# Calculated density and mean nearest-neighbour distance for crystals of space group P6_3mc

The table lists density and mean nearest-neighbour distance for 16 crystals of space group P6_3mc, calculated with SevenNet-l3i5+D3(BJ) in SevenNet. The mean atomic mass depends only on the formula of a crystal and is therefore not part of the calculated results.

| crystal | density (g/cm³) | mean nearest-neighbour distance (Å) | mean atomic mass (u) |
|---|---|---|---|
| TiSiO4 | 1.859 | 1.659 | 23.32 |
| SiC | 3.242 | 1.880 | 20.05 |
| TiSiC2 | 3.551 | 1.929 | 24.99 |
| MgIn2S4 | 3.874 | 2.482 | 54.60 |
| GaS | 3.952 | 2.341 | 50.89 |
| GaInS2 | 4.303 | 2.435 | 62.17 |
| ZrSiC2 | 4.408 | 1.980 | 35.83 |
| SnS2 | 4.424 | 2.580 | 60.94 |
| Ga2SeS | 4.504 | 2.412 | 62.62 |
| ZnSe | 5.264 | 2.453 | 72.18 |
| ZnO | 5.564 | 1.990 | 40.69 |
| ZnTe | 5.654 | 2.639 | 96.49 |
| CdI2 | 5.702 | 3.003 | 122.07 |
| BiTeCl | 6.382 | 2.990 | 124.01 |
| HfSiC2 | 7.216 | 1.967 | 57.65 |
| WTeS | 9.200 | 2.530 | 114.50 |

In most pairs of crystals, the one with the larger mean nearest-neighbour distance also has the higher mean atomic mass. A departure from this pattern is seen for MgIn2S4 and Ga2SeS. Their mean nearest-neighbour distances are 2.482 Å and 2.412 Å, so MgIn2S4 has the larger mean nearest-neighbour distance, but the mean atomic masses are 54.60 u and 62.62 u, so the mean atomic mass of MgIn2S4 is lower. Likewise, SnS2 has the larger mean nearest-neighbour distance when set against ZnSe, at 2.580 Å versus 2.453 Å, while its mean atomic mass, at 60.94 u, is lower than the 72.18 u of ZnSe. In mean nearest-neighbour distance, the table spans from TiSiO4, at 1.659 Å, up to CdI2, at 3.003 Å.